The table lists the minimum direct gap, ionisation energy and electron affinity of 10 films with (11-20) faces that contain antimony. All values were calculated with r2SCAN in VASP. Structure relaxation was done separately, with PBE.

| crystal | crystal structure | film | minimum direct gap (eV) | ionisation energy (eV) | electron affinity (eV) |
|---|---|---|---|---|---|
| Al2Ga2InSb5(11-20) | R3m | 6.7 Å | 0.565 | 4.9 | 4.624 |
| Al4Bi2SbP(11-20) | P3m1 | 4.3 Å | 1.790 | 5.4 | 3.573 |
| NaSbSeS(11-20) | R3m | 10.2 Å | 1.278 | 4.8 | 3.588 |
| B2SbP(11-20) | P3m1 | 6.9 Å | 1.076 | 5.0 | 4.273 |
| Al3Ga2SbAs4(11-20) | R3m | 8.2 Å | 1.591 | 5.3 | 4.059 |
| GaAlSb2(11-20) | P3m1 | 8.8 Å | 1.577 | 5.1 | 3.956 |
| PbSb2O6(11-20) | P-31m | 8.1 Å | 2.651 | 7.5 | 4.872 |
| AlGaBiSb(11-20) | – | 9 Å, Bi at the surface | 0.981 | 4.6 | 3.840 |
| Al2In2SbP3(11-20) | – | 8 Å, Sb at the surface | 1.693 | 5.4 | 3.783 |
| AlIn2Sb2As(11-20) | P3m1 | 6.7 Å | 0.731 | 5.1 | 4.487 |

Crystals with a larger minimum direct gap mostly have a higher ionisation energy as well. The tendency does not hold for NaSbSeS(11-20) and AlIn2Sb2As(11-20). The minimum direct gap of NaSbSeS(11-20) is 1.278 eV, that of AlIn2Sb2As(11-20) is 0.731 eV. The ionisation energy of NaSbSeS(11-20) is 4.8 eV, that of AlIn2Sb2As(11-20) is 5.1 eV, so it is lower for NaSbSeS(11-20). AlGaBiSb(11-20) and Al2Ga2InSb5(11-20) are another exception. AlGaBiSb(11-20) has the larger minimum direct gap, with 0.981 eV against 0.565 eV. Yet its ionisation energy of 4.6 eV is lower than that of Al2Ga2InSb5(11-20), which is 4.9 eV. The minimum direct gap ranges from 0.565 eV for Al2Ga2InSb5(11-20) to 2.651 eV for PbSb2O6(11-20).